**Films with (11-20) faces that contain selenium, calculated surface energy, band gap, electron affinity and ionisation energy**

In the table, 12 films with (11-20) faces that contain selenium are given with their surface energy, band gap, electron affinity and ionisation energy, which were obtained from PBEsol calculations in Quantum ESPRESSO 7.5.

```
crystal            crystal structure   film  surface energy (J/m²)  band gap (eV)  electron affinity (eV)  ionisation energy (eV)
Be3HgSe2S2(11-20)                R3m  9.1 Å                   0.18            1.4                    3.94                   5.301
Mg3Hg2SeS4(11-20)                R3m  8.2 Å                   0.40            1.5                    4.22                   5.763
Cd4Te2SeS(11-20)                 R3m  8.8 Å                   0.25            1.4                    4.14                   5.494
ZnHg4Se5(11-20)                  R3m  6.4 Å                   0.23            0.8                    4.53                   5.354
Hg5Te3Se2(11-20)                 R3m  6.8 Å                   0.19            0.7                    4.38                   5.035
K4TeSe(11-20)                   R-3m  5.6 Å                   0.22            1.9                    1.70                   3.606
MgCdSeS(11-20)                  P3m1  4.2 Å                   0.38            2.8                    3.58                   6.349
ZnSe(11-20)                 wurtzite  6.0 Å                   0.39            2.3                    3.60                   5.916
Zn5Se2S3(11-20)                  R3m  3.9 Å                   0.36            2.8                    3.21                   6.013
CdPbSe2(11-20)                  R-3m  8.3 Å                   0.38            1.0                    3.86                   4.851
Cd2HgTe2Se(11-20)               P3m1  6.7 Å                   0.26            1.1                    4.07                   5.218
Cd5Te4Se(11-20)                  R3m  4.5 Å                   0.23            1.9                    3.50                   5.427
```

The mean band gap is 1.1 eV for the 5 crystals that contain mercury and 2.0 eV for all others. In general, the band gap is smaller where the electron affinity is larger. This does not hold for every pair. Mg3Hg2SeS4(11-20) has a larger electron affinity than CdPbSe2(11-20) (4.22 eV against 3.86 eV), but a larger band gap (1.5 eV against 1.0 eV).